## Crystals of space group F-43m: minimum direct gap, mean nearest-neighbour distance and density

Calculations with r2SCAN, performed in VASP, yield the minimum direct gap, mean nearest-neighbour distance and density of the 12 crystals of space group F-43m listed below. The mean atomic mass given in the table is not a result of the calculations but follows directly from the chemical formula.

| crystal | mean atomic mass (u) | minimum direct gap (eV) | mean nearest-neighbour distance (Å) | density (g/cm³) |
|---|---|---|---|---|
| CaZrHfPbO6 | 61 | 3.708 | 2.22 | 7.29 |
| CsRbAl2Cl6 | 49 | 2.809 | 2.67 | 2.83 |
| KBaNbSnO6 | 48 | 3.811 | 2.18 | 5.97 |
| CaZrTiPbO6 | 48 | 2.996 | 2.14 | 6.18 |
| TiAlFeCo | 47 | 0.410 | 2.50 | 6.58 |
| BaLaTiAlO6 | 45 | 3.286 | 2.10 | 6.28 |
| SrMgHfTiO6 | 43 | 2.327 | 2.12 | 5.77 |
| KLaMgTeO6 | 43 | 3.379 | 2.10 | 5.75 |
| KAgSnF6 | 42 | 2.169 | 2.15 | 3.80 |
| NaYCo4O8 | 34 | 1.730 | 1.95 | 5.40 |
| K2GaBO4 | 28 | 4.179 | 1.93 | 3.42 |
| K2ScBO4 | 25 | 3.602 | 1.98 | 2.71 |

The largest mean nearest-neighbour distance in the table belongs to CsRbAl2Cl6, with 2.67 Å, and the smallest to K2GaBO4, with 1.93 Å. A higher mean atomic mass goes, as a rule, with a larger mean nearest-neighbour distance. The tendency does not hold for BaLaTiAlO6 and KAgSnF6. With a mean atomic mass of 45 u, BaLaTiAlO6 exceeds KAgSnF6 (42 u), but the mean nearest-neighbour distance of BaLaTiAlO6, 2.10 Å, is smaller than that of KAgSnF6, 2.15 Å.